This table records the change in volume per atom, substitution energy and distance to the site's neighbours obtained for 10 gold-doped crystals. All values were calculated with r2SCAN+D3(BJ)-ATM in the unnamed code.

```
crystal     crystal structure                      defect  change in volume (%)  substitution energy (eV)  mean distance to neighbours (Å)
Ta2O5                    Cmmm  Au-doped, cell of 28 atoms                −0.232                     13.13                             1.97
LiTaO3                    R3c  Au-doped, cell of 70 atoms                −0.299                     12.28                             1.99
ZrO2                 P4_2/nmc  Au-doped, cell of 48 atoms                 1.694                     12.88                             2.00
SrTiO3                 I4/mcm  Au-doped, cell of 40 atoms                 1.328                     11.59                             2.04
Si3N4                    P31c  Au-doped, cell of 28 atoms                 3.247                     10.34                             2.08
Ca2SnO4                  Pbam  Au-doped, cell of 28 atoms                 0.164                      5.98                             2.15
MgGeP2                  I-42d  Au-doped, cell of 40 atoms                −0.759                      1.90                             2.44
CdSiAs2                 I-42d  Au-doped, cell of 40 atoms                −0.632                      1.14                             2.54
ZnCu2SiSe4                I-4  Au-doped, cell of 32 atoms                 0.789                      1.96                             2.54
TiSe2               CdI2 type  Au-doped, cell of 27 atoms                 0.465                      4.88                             2.62
```

The highest substitution energy was found for Au-doped Ta2O5, at 13.13 eV. The lowest substitution energy belonged to Au-doped CdSiAs2, at 1.14 eV. As a tendency, the distance to the site's neighbours was smaller for crystals with a higher substitution energy. Against this tendency, the distance to the site's neighbours of Au-doped TiSe2 (2.62 Å) was larger than that of Au-doped MgGeP2 (2.44 Å), even though its substitution energy was higher (4.88 eV against 1.90 eV).

Only neutral defects were considered, with energies for atoms exchanged with the pure elements.